**Calculated minimum direct gap, ionisation energy and electron affinity for films with (100) faces**

Here we compare minimum direct gap, ionisation energy and electron affinity for 16 films with (100) faces. The values come from calculations with PBEsol, run in GPAW 26.7.0.

| crystal | crystal structure | film | minimum direct gap (eV) | ionisation energy (eV) | electron affinity (eV) |
|---|---|---|---|---|---|
| MgF2(100) | rutile | 6.9 Å | 6.6 | 9.466 | 3.0 |
| SrZnAsF(100) | P4/nmm | 6.1 Å | 0.7 | 3.523 | 3.0 |
| Rb2S3(100) | Cmc2_1 | 11.0 Å | 1.4 | 4.521 | 3.1 |
| Zn2CdTe3(100) | I-4m2 | 8.8 Å | 1.6 | 5.190 | 3.6 |
| KGaF4(100) | I-4m2 | 11.2 Å | 4.9 | 8.540 | 3.6 |
| AlGa2As3(100) | Imm2 | 4.0 Å | 1.8 | 5.392 | 3.8 |
| Al4GaAs5(100) | Imm2 | 4.0 Å | 1.8 | 5.579 | 3.8 |
| ZnCd4Se3S2(100) | Imm2 | 4.2 Å | 2.1 | 5.843 | 3.8 |
| Ga5SbAs4(100) | Imm2 | 4.1 Å | 1.5 | 5.170 | 3.8 |
| Mg2SiSnO6(100) | – | 10 Å, Sn at the surface | 2.4 | 6.439 | 4.1 |
| MgCd2Se3(100) | I-4m2 | 8.6 Å | 1.7 | 5.903 | 4.2 |
| AlInO3(100) | C2/m | 12.6 Å | 2.6 | 6.726 | 4.2 |
| Mg10Zn3Sn2O15(100) | – | 13 Å, Sn at the surface | 1.2 | 5.226 | 4.3 |
| PtGeSe(100) | Pca2_1 | 6.0 Å | 1.3 | 5.540 | 4.7 |
| Pb4TeSe2S(100) | C2/m | 7.1 Å | 0.3 | 5.146 | 4.9 |
| NbPO5(100) | P4/nmm | 9.7 Å | 2.5 | 7.566 | 5.3 |

- Look at minimum direct gap and ionisation energy side by side. A larger minimum direct gap usually comes with a higher ionisation energy.
- Zn2CdTe3(100) goes against this. Its minimum direct gap is larger than that of PtGeSe(100), 1.6 eV against 1.3 eV. Yet its ionisation energy is lower: 5.190 eV against 5.540 eV.
- Group the crystals by whether they contain fluorine. There are 3 that do, with a mean minimum direct gap of 4.1 eV. The others have a mean of 1.7 eV.